# Calculated formation energy, density and volume per atom of crystals that contain tin

Using VASP 6.6.1 at the PBE+rVV10L level, we obtained the formation energy, density and volume per atom of 9 crystals that contain tin, as listed below. The mean atomic mass is not a calculated quantity but follows directly from the chemical formula.

```
crystal     structure  mean atomic mass (u)  formation energy (eV/atom)  density (g/cm³)  volume per atom (Å³)
Ge4SnPb3        P-43m                   129                      0.2291             6.64                 32.23
Sn4As          I4/mmm                   110                      0.0169             7.17                 25.46
PtSnTe4          P3m1                   137                     −0.2528             7.98                 28.58
MoSnTe2Se2      P-6m2                   105                     −0.2716             6.92                 25.12
IrSn2        fluorite                   143                     −0.3262            10.89                 21.84
CaLi4CdSn2       R-3m                    52                     −0.3993             4.28                 20.27
TiSnSe4          Imma                    80                     −0.6822             5.35                 24.98
TiSnS4           Imma                    49                     −0.8523             3.75                 21.78
HfSnO4          P-4m2                    60                     −2.6233             8.74                 11.44
```

The volume per atom ranges from 11.44 Å³ for HfSnO4 to 32.23 Å³ for Ge4SnPb3. With few exceptions, the volume per atom is larger where the formation energy is higher. For Sn4As and PtSnTe4, the trend does not hold: the formation energy is 0.0169 eV/atom for Sn4As and −0.2528 eV/atom for PtSnTe4, whereas the volume per atom is 25.46 Å³ and 28.58 Å³, respectively, so the volume per atom of Sn4As is smaller.